We calculated the distance to the site's neighbours and change in volume per atom of 12 point defects in crystals that contain aluminium with PBEsol, using VASP, and list them in the following table.

| crystal | crystal structure | defect | mean distance to neighbours (Å) | change in volume (%) |
|---|---|---|---|---|
| GaAlN2 | P3m1 | 12.5% Si | 2.430 | 7.780 |
| AlBiO3 | R3c | 25% Sn | 2.054 | 6.004 |
| K2AlF5 | P4/mmm | Hg-doped, cell of 32 atoms | 2.157 | 5.492 |
| Al4CoNi3 | P4/mmm | 16.7% Pt, +1.5% biaxial strain in the (001) plane | 2.698 | 2.326 |
| ZrAlNi | P-62m | 11.1% Au | 2.560 | 2.171 |
| Al2Ga3As2P3 | Cm | 25% Mg | 2.535 | 1.323 |
| AlIn3P4 | P-42m | Cd-doped, −2.4% biaxial strain in the (001) plane, cell of 32 atoms | 2.515 | 0.893 |
| Y2Sc2AlN5 | R3m | 6.67% C | 2.312 | 0.851 |
| Ti2AlC | P6_3/mmc | 12.5% Zn | 2.952 | -0.054 |
| Ti2Al3Ru | I-4m2 | 8.33% Ge | 2.861 | -0.217 |
| TaNbAlCo | F-43m | W-doped, cell of 32 atoms | 2.641 | -0.347 |
| Al10WMo | P312 | Si-doped, cell of 48 atoms | 2.754 | -0.409 |

In most cases, the larger the distance to the site's neighbours, the smaller the change in volume per atom. Compared with Y2Sc2AlN5 with 6.67% C, Al4CoNi3 with 16.7% Pt has a larger distance to the site's neighbours (2.698 Å versus 2.312 Å) and yet a larger change in volume per atom (2.326 % versus 0.851 %).